The bulk modulus, effective electron mass, density and Debye temperature given here for 13 crystals of four elements were calculated, with PBE as the method and the unnamed code as the code.

```
crystal,structure,bulk modulus (GPa),electron mass (mₑ),density (g/cm³),elastic Debye temperature (K)
Cd3TeSeS,Cm,42.93,0.07,5.24,179
Al4In2As5P,Cm,62.81,0.08,4.14,333
ZnBeTeSe,P3m1,56.06,0.15,5.04,295
Sr6AlGaN6,P-6,58.53,0.19,4.30,354
MgZnSnO4,Imma,144.51,0.21,5.46,470
In2SiGeO7,Imma,205.97,0.22,6.42,544
Y2Sc3In3N8,Pmm2,169.69,0.27,6.18,578
HfGe2SnO8,Cm,162.05,0.34,6.29,446
Ba2SrTi3O9,P-3m1,165.33,0.60,5.65,613
SrCaHf2O6,Pmm2,135.09,0.65,6.74,397
K4GeCS6,P-62m,17.94,1.14,2.04,199
Hf2SiGeO8,I-4,219.67,1.26,7.86,526
LuNbGe2O8,I-4m2,181.04,2.02,6.22,519
```

At the top of the range in bulk modulus sits Hf2SiGeO8 with 219.67 GPa, and at the bottom K4GeCS6 with 17.94 GPa. In most cases, the crystal with the higher Debye temperature also has the higher bulk modulus. Compare Ba2SrTi3O9 and Hf2SiGeO8: Ba2SrTi3O9 has a higher Debye temperature, 613 K against 526 K, and still its bulk modulus of 165.33 GPa is lower than the 219.67 GPa of Hf2SiGeO8. For the 7 entries that contain oxygen, the bulk modulus averages 173.38 GPa. The remaining entries average 67.99 GPa.